We calculated the basal-plane thermal expansion coefficient at 300 K, heat capacity at 300 K, maximum zone-centre phonon frequency without LO shift and Debye temperature of 6 crystals that contain phosphorus with PET-OMAD-S. The runs were done in UPET. The table below collects the results.

```
crystal,basal-plane thermal expansion coefficient at 300 K (×10⁻⁶/K),isobaric heat capacity at 300 K (J/(K·mol of atoms)),"max. phonon at Γ, no LO shift (cm⁻¹)",elastic Debye temperature (K)
GaIn2P3 (P3m1),3,22,350.14,313
AlGa2SbP2 (P3m1),6,22,414.72,340
GaAlP2 (R3m),4,21,444.18,423
Ga2PN (R3m),9,21,560.93,448
AlP (wurtzite),4,21,431.66,502
Li3P (P6_3/mmc),26,21,484.55,644
```

Among these crystals, the maximum zone-centre phonon frequency without LO shift is highest for Ga2PN (560.93 cm⁻¹). It is lowest for GaIn2P3 (350.14 cm⁻¹). A higher heat capacity at 300 K usually goes with a lower maximum zone-centre phonon frequency without LO shift in this set.